The table lists the density and lattice parameter c of 10 crystals of space group P4/nmm that contain fluorine, calculated with PBE in the unnamed code.

```
crystal  density (g/cm³)  c (Å)
SrClF              3.852   7.06
CaCdPF             4.452   8.82
BaClF              4.426   7.33
SrCdPF             5.016   9.17
BaCdPF             5.436   9.59
BaBrF              5.006   7.60
BaCdAsF            5.953   9.66
BaCdBiF            7.171   9.98
CaClF              2.955   6.96
BaIF               5.162   8.48
```

The density is mostly higher where the lattice parameter c is larger, though not in every case. CaCdPF and BaBrF run against this tendency: CaCdPF has the larger lattice parameter c (8.82 Å against 7.60 Å), yet its density is lower (4.452 g/cm³ against 5.006 g/cm³). Averaged over the 3 crystals that contain chlorine, the density is 3.744 g/cm³, against 5.457 g/cm³ for the rest.